### Crystals that contain chromium, computed degrees of spin polarisation near the Fermi level

The table below lists the degrees of spin polarisation near the Fermi level of 17 crystals that contain chromium, calculated with r2SCAN in VASP 6.6.1. Structural relaxation was carried out separately, with PBE, before the present calculations. The mean atomic mass listed in the table is not a calculated result. It follows directly from the chemical formula.

| crystal | structure | mean atomic mass (u) | degree of spin polarisation (%) |
|---|---|---|---|
| LaScCrGa6 | F-43m | 72.69 | 7.1 |
| ZrCrN2 | P-6m2 | 42.81 | 14.9 |
| ZrHf2CrN4 | Pmm2 | 69.53 | 14.9 |
| HfCr2N3 | I4/mmm | 54.08 | 15.8 |
| Cr4MoN5 | R-3m | 37.40 | 16.4 |
| CrCo3 | R-3m | 57.20 | 17.6 |
| ScCr5Sn2C2 | I4/mmm | 56.64 | 39.6 |
| TiCrMo2B4 | Amm2 | 41.88 | 45.7 |
| HfCr2AlN4 | P2/m | 45.69 | 49.9 |
| ZrCrCN | R3m | 42.31 | 52.9 |
| ZrHfCr2N4 | P2/m | 53.72 | 64.1 |
| CrAgWS4 | P2/m | 67.42 | 70.4 |
| TaCrN2 | Imm2 | 65.24 | 87.5 |
| NbCrCN | R3m | 42.73 | 95.5 |
| LaCrSO2 | P4/mmm | 50.99 | 95.8 |
| CrSe | wurtzite | 65.48 | 100.0 |
| ZrCrF6 | Fm-3m | 32.15 | 100.0 |

No clear relation between the degree of spin polarisation near the Fermi level and the mean atomic mass is apparent in this table.